### Point defects in crystals that contain platinum: substitution energy and distance to the site's neighbours

For 9 point defects in crystals that contain platinum, substitution energy and distance to the site's neighbours were computed with PBE, using VASP 6.6.1, and are collected below.

```
crystal     crystal structure                                                                 defect  substitution energy (eV)  mean distance to neighbours (Å)
Na2Pt                    Cmcm  Co-doped, +1.5% biaxial strain in the (10-10) plane, cell of 24 atoms                     2.459                            3.221
PtIr3                    Cmmm                                             Au-doped, cell of 32 atoms                     1.045                            2.783
Mg2Pt            antifluorite                                             Cd-doped, cell of 24 atoms                     0.531                            2.769
Ti2PdPtSi2             Pmn2_1                                             Al-doped, cell of 24 atoms                     0.696                            2.634
BaPtSb                  P-6m2                                             Cu-doped, cell of 24 atoms                     0.678                            2.588
PtAs2                    Pa-3                                             Pd-doped, cell of 24 atoms                     0.596                            2.530
TiPtGe           half-Heusler                                             Ni-doped, cell of 24 atoms                     0.735                            2.500
LiPtF6                    R-3                                             Ge-doped, cell of 32 atoms                    -4.173                            1.839
MgPtO2                   R-3m                                             Li-doped, cell of 28 atoms                    -0.608                            1.819
```

Set side by side, distance to the site's neighbours and substitution energy mostly move in the same direction, a larger distance to the site's neighbours going with a higher substitution energy. An exception is Cd-doped Mg2Pt against Ni-doped TiPtGe. Its distance to the site's neighbours is larger (2.769 Å against 2.500 Å), yet its substitution energy is lower (0.531 eV against 0.735 eV). Although Ge-doped LiPtF6 and Li-doped MgPtO2 hardly differ in distance to the site's neighbours (1.839 Å versus 1.819 Å), their substitution energy values, -4.173 eV and -0.608 eV, are clearly different. Range of substitution energy: from -4.173 eV for Ge-doped LiPtF6 up to 2.459 eV for Co-doped Na2Pt. All defects are taken as neutral. Energies refer to atoms exchanged with the pure elements.